## Crystals that contain gold: volume per atom, formation energy and density

We start from a table of 8 crystals that contain gold. The columns give the volume per atom, formation energy and density, which were obtained from PBE calculations run in VASP 6.6.1. The mean atomic mass is not a result of the calculations. It follows directly from the chemical formula.

```
crystal    structure  volume per atom (Å³)  mean atomic mass (u)  formation energy (eV/atom)  density (g/cm³)
Ga2AuPb2        Aea2                24.717                 150.2                       -0.05           10.088
AuSn       NiAs type                23.871                 157.8                       -0.19           10.980
AgAuSn2         P3m1                23.852                 135.6                       -0.09            9.438
Ag3AuCl4      I4/mmm                22.282                  82.8                       -0.28            6.170
In2CuAu         Cmmm                21.581                 122.5                       -0.06            9.428
Zn3Cu2Au7      P-62m                16.348                 141.8                       -0.07           14.406
LiAuO2          C2/c                13.588                  59.0                       -0.91            7.207
ScFeAu2O4       C2/m                13.458                  69.8                       -1.48            8.618
```

Reading down the density column, Zn3Cu2Au7 has the highest value at 14.406 g/cm³, and Ag3AuCl4 has the lowest at 6.170 g/cm³. Now compare density with mean atomic mass. On the whole, the crystals with a higher density are also the ones whose mean atomic mass is higher. Compare Zn3Cu2Au7 and Ga2AuPb2. Zn3Cu2Au7 has the higher density, 14.406 g/cm³ against 10.088 g/cm³. But its mean atomic mass, 141.8 u, is lower than the 150.2 u of Ga2AuPb2. The reason Ga2AuPb2 is less dense than Zn3Cu2Au7, despite its heavier atoms, is the volume per atom, 24.717 Å³ for Ga2AuPb2 against 16.348 Å³ for Zn3Cu2Au7.